For 17 crystals of two elements I calculated the bulk modulus and Young's modulus with PBE, using the unnamed plane-wave code, and collected the results below.

```
crystal             bulk modulus (GPa)  Young's modulus (GPa)
MgO (zinc blende)                114.2                 124.85
GaAs (zinc blende)                60.5                  99.61
LaZn (CsCl type)                  46.6                  63.58
Si7Ge (P-43m)                     85.1                 147.09
Nb2Se5 (C2/m)                     21.9                  24.55
MgO (P6_3mc)                     114.4                 127.20
NiSi (Pmmn)                      170.4                 173.97
SnO2 (fluorite)                  186.8                 146.83
SiC (Imm2)                       197.4                 323.29
CuSn4 (Ccce)                      51.5                  41.20
AuPd3 (Cu3Au type)               161.4                 126.82
ZnO (P6_3mc)                     129.0                 111.91
InN (zinc blende)                121.5                 135.82
Ba3Sr (Fm-3m)                      9.4                  13.87
PtSi (rock salt)                 164.9                  75.39
AuPd (P4/mmm)                    154.6                 112.82
Ge3Sn (P-4m2)                     50.9                  83.29
```

As a rule, though with exceptions, the Young's modulus is higher where the bulk modulus is higher. PtSi and Si7Ge go against this. PtSi has the higher bulk modulus of the two (164.9 GPa against 85.1 GPa), yet its Young's modulus is lower: 75.39 GPa against 147.09 GPa. Of all the crystals here, Ba3Sr has the lowest Young's modulus, 13.87 GPa, and SiC the highest, 323.29 GPa. For the 4 crystals that contain silicon, the Young's modulus averages 179.94 GPa. The others average 93.26 GPa.